## Crystals with the wurtzite structure, calculated Debye temperature, elastic constant C12 and lattice parameter a

Table lists 7 crystals with the wurtzite structure with Debye temperature, elastic constant C12 and lattice parameter a, calculated with PBE+D3 in SIESTA 5.4.2.

```
crystal  elastic Debye temperature (K)  C12 (GPa)  a (Å)
GaN                              619.8        123  3.212
ZnO                              351.3        143  3.283
CdS                              201.7         52  4.159
InN                              356.1         88  3.589
CdTe                             131.6         36  4.620
AlN                              917.1        130  3.119
CdSe                             158.7         46  4.337
```

In most rows a higher Debye temperature goes with a smaller lattice parameter a. InN vs ZnO: the Debye temperature of InN is higher (356.1 K vs 351.3 K), its lattice parameter a larger (3.589 Å vs 3.283 Å). Contrary to the trend. 3 crystals contain nitrogen. Their mean Debye temperature is 631.0 K, against 210.8 K for the rest.